A survey of minimum direct gaps in crystals that contain zinc

Here we compare 6 crystals that contain zinc in terms of their minimum direct gaps. The values were computed with r2SCAN, using VASP. The mean atomic mass column needs no calculation, since it is fixed by the formula of each crystal.

```
crystal            minimum direct gap (eV)  mean atomic mass (u)
CaZnSi2O6 (C2/c)                       5.1                  25.8
Mg2Zn2SeS3 (P3m1)                      2.4                  44.3
ZnBeTeS (Cm)                           2.2                  58.5
ZnBeCdSe3 (P3m1)                       1.6                  70.6
Zn2HgSeS2 (P3m1)                       0.5                  79.1
LaZnSbO (P4/nmm)                       0.2                  85.5
```

Here the mean atomic mass and the minimum direct gap rank the crystals in precisely opposite orders. The minimum direct gap spans a range from 0.2 eV for LaZnSbO to 5.1 eV for CaZnSi2O6.